Table of mean nearest-neighbour distance and formation energy, crystals of space group P-3m1 that contain silicon

The table lists mean nearest-neighbour distance and formation energy for 14 crystals of space group P-3m1 that contain silicon, calculated with PBE in Quantum ESPRESSO. Atomic masses were taken from the formulas. They are not calculation output.

| crystal | mean nearest-neighbour distance (Å) | mean atomic mass (u) | formation energy (eV/atom) |
|---|---|---|---|
| SrSi2Sn2 | 2.824 | 76.2 | -0.11 |
| Rb2PtSi2 | 2.721 | 84.4 | -0.04 |
| K2PtSi2 | 2.660 | 65.9 | -0.03 |
| Mg2SiO4 | 1.738 | 20.1 | -2.50 |
| SiGeO4 | 1.661 | 27.5 | -2.09 |
| MgAu2SiO4 | 1.970 | 63.8 | -1.22 |
| LiCuSi2B2 | 2.211 | 24.7 | 0.15 |
| MgCu2SiO4 | 1.857 | 30.4 | -1.30 |
| CoNi2Si6 | 2.314 | 38.3 | -0.41 |
| MgCu2SiSe4 | 2.344 | 61.9 | -0.22 |
| Li2MgSiO4 | 1.815 | 16.3 | -1.66 |
| SrCd2Si2 | 2.792 | 73.7 | -0.01 |
| ZrHfHg2Si2 | 2.802 | 121.2 | 0.03 |
| Ni2IrSi6 | 2.368 | 53.1 | -0.39 |

The table shows a tendency for formation energy to follow mean nearest-neighbour distance. Crystals with a larger mean nearest-neighbour distance mostly have a higher formation energy. Compare SrSi2Sn2 and LiCuSi2B2: mean nearest-neighbour distance is 2.824 Å and 2.211 Å, formation energy is -0.11 eV/atom and 0.15 eV/atom. So SrSi2Sn2 has the larger mean nearest-neighbour distance but the lower formation energy.